## Net spin moment per atom and degree of spin polarisation near the Fermi level for a set of crystals that contain cobalt

Here we collect calculated values of the net spin moment per atom and degree of spin polarisation near the Fermi level for 7 crystals that contain cobalt. Every value comes from PBEsol calculations run in GPAW.

| crystal | net moment per atom (μB) | degree of spin polarisation (%) |
|---|---|---|
| Co5Ni4 (I4/mmm) | 1.2 | 69.4 |
| CoNiCu (Cm) | 0.7 | 68.0 |
| CoCu3Ag (Imm2) | 0.3 | 65.3 |
| FeCo7 (P-6m2) | 1.7 | 54.7 |
| Co5Ru (C2/m) | 1.3 | 25.8 |
| Co2NiCu2Ru3 (C222) | 0.3 | 16.7 |
| MnCoTeSe (P3m1) | 0.8 | 6.9 |

For the degree of spin polarisation near the Fermi level, the extremes are Co5Ni4 (69.4 %) and MnCoTeSe (6.9 %), the former being the highest and the latter the lowest. The degree of spin polarisation near the Fermi level and the net spin moment per atom show no obvious connection across these crystals.